Calculated minimum optical phonon frequency, mean nearest-neighbour distance and maximum zone-centre phonon frequency without LO shift for crystals of space group P3m1 that contain selenium

The table below lists the minimum optical phonon frequency, mean nearest-neighbour distance and maximum zone-centre phonon frequency without LO shift of 9 crystals of space group P3m1 that contain selenium, all calculated with r2SCAN in VASP 6.6.1.

| crystal | min. optical phonon at Γ (cm⁻¹) | mean nearest-neighbour distance (Å) | max. phonon at Γ, no LO shift (cm⁻¹) |
|---|---|---|---|
| MgCd2Te2Se | 27.6 | 2.7077 | 295.9 |
| Cd2TeSe | 30.5 | 2.7062 | 173.5 |
| Hg4TeSe2S | 15.2 | 2.6618 | 240.9 |
| MgCd3TeSe3 | 27.0 | 2.6497 | 304.8 |
| InAgSe2 | 26.6 | 2.5842 | 224.1 |
| Cd2SeS | 28.6 | 2.5769 | 290.6 |
| Cd3SeS2 | 32.7 | 2.5645 | 292.2 |
| Mg2HgSeS2 | 31.6 | 2.5007 | 341.9 |
| Mg2SeS | 76.5 | 2.4797 | 335.7 |

No crystal in the table exceeds MgCd2Te2Se in mean nearest-neighbour distance (2.7077 Å), and none falls below Mg2SeS (2.4797 Å). Crystals with a higher minimum optical phonon frequency mostly have a smaller mean nearest-neighbour distance, although this is a tendency rather than a strict rule. A counterexample is found in Cd2TeSe and InAgSe2: 30.5 cm⁻¹ against 26.6 cm⁻¹ in minimum optical phonon frequency, so Cd2TeSe has the higher minimum optical phonon frequency, but 2.7062 Å against 2.5842 Å in mean nearest-neighbour distance, so its mean nearest-neighbour distance is larger. Another case that goes against the trend involves MgCd2Te2Se and Hg4TeSe2S. Although the minimum optical phonon frequency of MgCd2Te2Se (27.6 cm⁻¹) is higher than that of Hg4TeSe2S (15.2 cm⁻¹), the mean nearest-neighbour distance of MgCd2Te2Se (2.7077 Å) is larger than that of Hg4TeSe2S (2.6618 Å). These results do not establish that each crystal can be made. Some of the structures here exist only on paper.